Below are band gaps of 9 crystals of space group C2/m, calculated with TPSS using VASP. Before these calculations, all structures had been relaxed with PBE+D3(BJ). Only the mean atomic mass is not calculated. It is fixed by the formula.

| crystal | band gap (eV) | mean atomic mass (u) |
|---|---|---|
| AlCl3 | 5.4 | 33.33 |
| InSbS3 | 1.1 | 66.55 |
| WMoS4 | 0.8 | 68.01 |
| ZrHf2S6 | 0.8 | 71.17 |
| Mg2SnBr6 | 2.8 | 71.86 |
| SnSeS | 0.8 | 76.58 |
| WSeS | 0.9 | 98.29 |
| CdPTe3 | 0.4 | 105.24 |
| TaWSe4 | 0.0 | 113.45 |

At the top of the range in band gap stands AlCl3 with 5.4 eV. At the bottom stands TaWSe4 with 0.0 eV. As a rule, the entries with a higher mean atomic mass are those with a smaller band gap. Compare Mg2SnBr6 with WMoS4. Mg2SnBr6 has the higher mean atomic mass, 71.86 u against 68.01 u, and still its band gap of 2.8 eV is larger than the 0.8 eV of WMoS4.